Outward shift of the neighbours and maximum shift of a host atom of point defects in crystals that contain gallium

The table lists 8 point defects in crystals that contain gallium with their outward shift of the neighbours and maximum shift of a host atom. All values come from MACE-MPA-0 calculations run in MACE.

```json
[
  {"crystal": "Ga2CdO4", "crystal structure": "spinel", "defect": "Cd-on-Ga antisite, cell of 28 atoms", "mean outward shift of neighbours (Å)": 0.221, "max. shift of a host atom (Å)": 0.31},
  {"crystal": "AlGa2InO6", "crystal structure": "R3", "defect": "Al-on-In antisite, cell of 40 atoms", "mean outward shift of neighbours (Å)": -0.174, "max. shift of a host atom (Å)": 0.23},
  {"crystal": "Al2GaInSe4", "crystal structure": "–", "defect": "Se vacancy (next to 2 Al and 1 Ga), sheet, cell of 31 atoms", "mean outward shift of neighbours (Å)": -0.158, "max. shift of a host atom (Å)": 0.22},
  {"crystal": "GaAlSb2", "crystal structure": "P-4m2", "defect": "Sb-on-Al antisite, cell of 32 atoms", "mean outward shift of neighbours (Å)": 0.201, "max. shift of a host atom (Å)": 0.20},
  {"crystal": "GaAgO2", "crystal structure": "R-3m", "defect": "Ag-on-Ga antisite, cell of 28 atoms", "mean outward shift of neighbours (Å)": 0.162, "max. shift of a host atom (Å)": 0.17},
  {"crystal": "ScAl2GaP4", "crystal structure": "P4/mmm", "defect": "Ga-on-Sc antisite, +3% biaxial strain in the (001) plane, cell of 32 atoms", "mean outward shift of neighbours (Å)": -0.059, "max. shift of a host atom (Å)": 0.12},
  {"crystal": "MgScGaO4", "crystal structure": "R3m", "defect": "Mg-on-Ga antisite, cell of 28 atoms", "mean outward shift of neighbours (Å)": 0.068, "max. shift of a host atom (Å)": 0.10},
  {"crystal": "AlGaCu2O4", "crystal structure": "P-3m1", "defect": "Cu vacancy, −1.2% biaxial strain in the (0001) plane, cell of 31 atoms", "mean outward shift of neighbours (Å)": 0.033, "max. shift of a host atom (Å)": 0.05}
]
```

The Cd-on-Ga antisite in Ga2CdO4 has the largest maximum shift of a host atom here, 0.31 Å. The Cu vacancy in AlGaCu2O4 has the smallest, 0.05 Å. Sorting by outward shift of the neighbours does not sort the maximum shift of a host atom. The two look unrelated in this set of crystals.